### Lead vacancies in crystals that contain lead, calculated maximum shift of a host atom and outward shift of the neighbours

For 6 lead vacancies in crystals that contain lead, the maximum shift of a host atom and outward shift of the neighbours below were calculated with PBEsol using VASP.

```
crystal,crystal structure,defect,max. shift of a host atom (Å),mean outward shift of neighbours (Å)
Si2PbC3,P6_3mc,"Pb vacancy, cell of 35 atoms",1.057,-0.6
SiGe2Pb,P3m1,"Pb vacancy (next to 3 Ge and 1 Si), cell of 31 atoms",0.837,-0.7
Si3PbC4,Pmm2,"Pb vacancy, cell of 31 atoms",0.823,-0.2
GePb2S4,P2_1/c,"Pb vacancy (5-fold site), cell of 27 atoms",0.229,0.1
Pb3TeSe2,Immm,"Pb vacancy (site 2 of 2), cell of 29 atoms",0.216,0.0
SnPb4Te5,C2/m,"Pb vacancy (site 2 of 2), cell of 29 atoms",0.176,0.0
```

The maximum shift of a host atom is largest for the Pb vacancy in Si2PbC3 and smallest for the Pb vacancy in SnPb4Te5, at 1.057 Å and 0.176 Å. Outward shift of the neighbours and maximum shift of a host atom tend to run opposite ways: a larger outward shift of the neighbours mostly means a smaller maximum shift of a host atom.

Against this, the Pb vacancy in GePb2S4 has a larger outward shift of the neighbours than the Pb vacancy in SnPb4Te5 (0.1 Å against 0.0 Å) but a larger maximum shift of a host atom (0.229 Å against 0.176 Å). Crystals that contain silicon (3 in the table) average 0.906 Å in maximum shift of a host atom, the remaining ones 0.207 Å.